### Calculated band gap and electron affinity of films with (0001) faces

For this exercise I calculated the band gap and electron affinity of 13 films with (0001) faces with PBE, running GPAW, and collected the results in the table below.

| crystal | crystal structure | film | band gap (eV) | electron affinity (eV) |
|---|---|---|---|---|
| MgO(0001) | P6_3/mmc | 10.6 Å | 3.334 | 2.2 |
| ScInO3(0001) | R-3 | 14.5 Å | 2.788 | 3.3 |
| Si5Se2O8(0001) | – | 9 Å, Se at the surface | 2.384 | 4.0 |
| MgCdSn2O6(0001) | – | 10 Å, Cd at the surface | 2.011 | 3.8 |
| YIn3O6(0001) | – | 10 Å, Y at the surface | 1.772 | 2.0 |
| ZnSnO3(0001) | R-3 | 14.3 Å | 1.722 | 5.2 |
| In2Rh4S9(0001) | – | 8 Å, In at the surface | 1.015 | 4.4 |
| Li3Bi(0001) | P6_3/mmc | 4.3 Å | 0.930 | 2.1 |
| Cu6Ag2SO3(0001) | – | 12 Å, S at the surface | 0.911 | 4.3 |
| Ge3N4(0001) | – | 8 Å, N at the surface | 0.693 | 5.2 |
| TiNiO3(0001) | R-3 | 9.2 Å | 0.532 | 4.8 |
| Sn3N4(0001) | P6_3/m | 6.9 Å | 0.278 | 5.5 |
| Rh2S3(0001) | – | 8 Å, Rh at the surface | 0.211 | 4.9 |

The electron affinity ranges from 2.0 eV for YIn3O6(0001) up to 5.5 eV for Sn3N4(0001). In most cases, the crystals whose band gap is larger are those whose electron affinity is smaller. Not every pair fits. The electron affinity of Si5Se2O8(0001) is larger than that of Li3Bi(0001) (4.0 eV against 2.1 eV), although the band gap of Si5Se2O8(0001) is larger (2.384 eV against 0.930 eV). The same happens with ScInO3(0001) and YIn3O6(0001). Although the band gap of ScInO3(0001) is larger than that of YIn3O6(0001) (2.788 eV and 1.772 eV), the electron affinity of ScInO3(0001) is larger: 3.3 eV compared with 2.0 eV. A mean electron affinity of 4.8 eV holds for the 3 crystals that contain tin, and one of 3.7 eV for all others.